In GPAW 26.7.0 with local orbitals, with LDA, the density of states near the Fermi level and Fermi velocity were calculated for 7 crystals of two elements, and the table reports the results. All calculations start from structures previously relaxed with r2SCAN. The mean atomic mass is not a calculated result but follows from the formula.

```
crystal     structure  DOS within 0.2 eV of the Fermi level (states/eV per atom)  mean Fermi velocity (×10⁵ m/s)  mean atomic mass (u)
ZnSe        NiAs type                                                       0.18                            3.43                    72
Al2Au    antifluorite                                                       0.29                           11.39                    84
ZnSe        rock salt                                                       0.37                            4.88                    72
Al2Pd    antifluorite                                                       0.38                           10.75                    53
LiO         rock salt                                                       1.21                            2.60                    11
Mn3Ge      Cu3Au type                                                       1.49                            1.32                    59
LiO       zinc blende                                                       1.81                            1.71                    11
```

Where the density of states near the Fermi level is higher, the mean atomic mass is usually lower. With a density of states near the Fermi level of 0.29 states/eV per atom, Al2Au exceeds ZnSe (NiAs type) (0.18 states/eV per atom) in this respect, yet the mean atomic mass of Al2Au, 84 u, is higher than that of ZnSe (NiAs type), 72 u.